This table summarises the density, formation energy and volume per atom of 21 crystals of two elements. Each value comes from a rev-vdW-DF2 calculation run in VASP 6.6.1.

| crystal | structure | density (g/cm³) | formation energy (eV/atom) | volume per atom (Å³) |
|---|---|---|---|---|
| PaN | NiAs type | 13.4 | -1.332 | 15.2 |
| MoB | I4_1/amd | 8.6 | -0.510 | 10.3 |
| InN | NiAs type | 8.1 | 0.326 | 13.2 |
| MoN | I4/mmm | 7.9 | -0.323 | 11.6 |
| PdSe2 | Pbca | 7.3 | -0.269 | 20.1 |
| TaS2 | R3m | 7.0 | -1.198 | 19.3 |
| CuTe | Pmmn | 7.0 | -0.047 | 22.7 |
| BiI | C2/m | 6.9 | -0.506 | 40.2 |
| HfS2 | P2_1/m | 6.8 | -1.686 | 19.7 |
| TiGe3 | I4/mmm | 6.4 | -0.108 | 17.3 |
| SnO | Pmn2_1 | 5.9 | -1.373 | 19.0 |
| GeSe2 | P6_3/mmc | 5.8 | 0.032 | 22.0 |
| PbBr2 | CdI2 type | 5.8 | -1.137 | 35.3 |
| Y2Se3 | Pnma | 5.7 | -1.954 | 24.2 |
| Ge3C2 | Imm2 | 5.7 | 0.685 | 14.2 |
| TlI | P6_3/mmc | 5.2 | -0.760 | 53.0 |
| FeCl3 | P312 | 3.0 | -0.829 | 22.6 |
| Al4P3 | R-3m | 2.8 | -0.331 | 17.0 |
| MgCl2 | R-3m | 2.4 | -2.067 | 22.1 |
| BN | Fmm2 | 2.3 | -1.365 | 8.9 |
| CO | zinc blende | 2.3 | 2.128 | 10.3 |

Sorting by density does not bring the formation energy into any recognisable order. The mean density is 7.9 g/cm³ among the 4 crystals that contain nitrogen and 5.6 g/cm³ among the rest. GeSe2 and Y2Se3 have almost the same density (5.8 g/cm³ and 5.7 g/cm³) but clearly different values of formation energy (0.032 eV/atom and -1.954 eV/atom).